Crystals that contain manganese compared by degree of spin polarisation near the Fermi level, elastic constant C12 and maximum atomic spin moment

The degree of spin polarisation near the Fermi level, elastic constant C12 and maximum atomic spin moment shown here were calculated for 19 crystals that contain manganese with VASP at the PBEsol level.

| crystal | structure | degree of spin polarisation (%) | C12 (GPa) | max. spin moment of an atom (μB) |
|---|---|---|---|---|
| Mn3AlPt4 | Im-3m | 35 | 220.29 | 3.8 |
| Mn3Si | Cu3Au type | 64 | 219.38 | 1.6 |
| MnPt | CsCl type | 41 | 212.77 | 3.8 |
| Mn3Ge | Cu3Au type | 62 | 202.45 | 1.7 |
| Mn2FeCo | Heusler | 76 | 197.77 | 2.3 |
| Mn2FeNi | P4/mmm | 29 | 181.89 | 2.8 |
| TiMnRh2 | Heusler | 18 | 169.91 | 3.7 |
| MnAl2Ni3 | P4/mmm | 21 | 161.93 | 3.4 |
| MnPtP | half-Heusler | 99 | 153.77 | 3.7 |
| MnCo2 | cubic Laves | 56 | 150.93 | 3.4 |
| MnPd2Sn | Heusler | 20 | 149.50 | 3.8 |
| MnCoS | half-Heusler | 99 | 146.51 | 3.3 |
| MnAu3 | Cu3Au type | 46 | 143.83 | 4.0 |
| MnPtSb | half-Heusler | 85 | 117.16 | 3.8 |
| Mn3InC | Pm-3m | 36 | 115.46 | 1.5 |
| NbMnO4 | I-4m2 | 74 | 106.96 | 3.5 |
| MnHg | P4/mmm | 63 | 89.29 | 3.7 |
| MnCd2 | P4/mmm | 44 | 15.36 | 3.4 |
| MnZn2 | P4/mmm | 55 | 11.57 | 2.8 |

Compared crystal by crystal, degree of spin polarisation near the Fermi level and elastic constant C12 follow no recognizable pattern. Mn3Ge and MnHg nearly match in degree of spin polarisation near the Fermi level (62 % and 63 %), whereas their elastic constants C12 stand clearly apart at 202.45 GPa and 89.29 GPa.